### Crystals of four elements: effective electron mass and minimum direct gap

For 12 crystals of four elements we give the effective electron mass and minimum direct gap. All values were computed with r2SCAN using GPAW.

\begin{tabular}{lrr}
\hline
crystal & electron mass (mₑ) & minimum direct gap (eV) \\
\hline
AlIn3Cu4O8 (P2/m) & 0.5 & 0.9 \\
TaPb2BiO6 (Pmm2) & 0.6 & 2.0 \\
AlInCd2O5 (P6\_3/mmc) & 0.2 & 0.7 \\
KCa4AsO3 (P-6m2) & 0.4 & 1.9 \\
SrCaZr2O6 (I-42m) & 0.9 & 4.3 \\
Si5Ge2SnC4 (R3) & 0.4 & 1.0 \\
Sr2MgPb2O7 (P-42\_1m) & 0.4 & 1.8 \\
In2CoAg3O6 (C2/m) & 0.4 & 1.3 \\
SrTi3Pb2O9 (Amm2) & 0.8 & 2.7 \\
Zr2SiSnO8 (Imm2) & 0.6 & 3.1 \\
Sr2Ti3PbO9 (P4/mmm) & 0.7 & 2.5 \\
Ba2WTeO8 (I-4) & 1.0 & 3.9 \\
\hline
\end{tabular}

The extremes of effective electron mass are Ba2WTeO8 with 1.0 mₑ and AlInCd2O5 with 0.2 mₑ. On the whole, the minimum direct gap is larger where the effective electron mass is larger. AlIn3Cu4O8 and KCa4AsO3 go against this: AlIn3Cu4O8 has the larger effective electron mass (0.5 mₑ against 0.4 mₑ), yet its minimum direct gap is smaller (0.9 eV against 1.9 eV). Crystals that contain indium (3 of them) have an average effective electron mass of 0.4 mₑ, and the others one of 0.6 mₑ.